Below you find the mean nearest-neighbour distance and density of 10 crystals that contain iodine. None of these values were measured. They were calculated with SevenNet-0 in SevenNet. The mean atomic mass was not computed by the program. It is simply worked out from the formula.

```
crystal                    mean nearest-neighbour distance (Å)  density (g/cm³)  mean atomic mass (u)
NaLiI6O16 (P-4)                                          1.892            4.372                    44
MnHI (P6_3/mmc)                                          2.171            3.937                    61
InAg2IN2 (I-4m2)                                         2.387            7.378                    81
Na3IO (Pm-3m)                                            2.561            3.326                    42
Cs2HgPdICl5 (I4mm)                                       2.680            4.165                    88
Cs2HgPdI3Cl3 (Fmm2)                                      2.769            4.470                   106
Na3LiI4 (Pm-3m)                                          3.206            3.676                    73
Cs2CdSnI6 (P4/m)                                         3.237            4.495                   126
TlPbI3 (cubic perovskite)                                3.416            5.237                   158
SrI2 (fluorite)                                          3.492            4.324                   114
```

The mean nearest-neighbour distance is largest for SrI2. Its value is 3.492 Å. The mean nearest-neighbour distance is smallest for NaLiI6O16. Its value is 1.892 Å. Now compare the mean nearest-neighbour distance with the mean atomic mass. Crystals with a larger mean nearest-neighbour distance mostly have a higher mean atomic mass as well. This is a tendency, not a strict rule.

Not every crystal follows this trend. Compare Na3IO with MnHI. Na3IO has the larger mean nearest-neighbour distance of the two, 2.561 Å against 2.171 Å. Yet its mean atomic mass is lower, 42 u against 61 u. A similar mean nearest-neighbour distance does not mean a similar mean atomic mass. Na3LiI4 has 3.206 Å and Cs2CdSnI6 has 3.237 Å. Yet their mean atomic mass values are 73 u and 126 u.

Calculations like these cannot tell us whether every one of these crystals can be made. Some of them exist only on paper.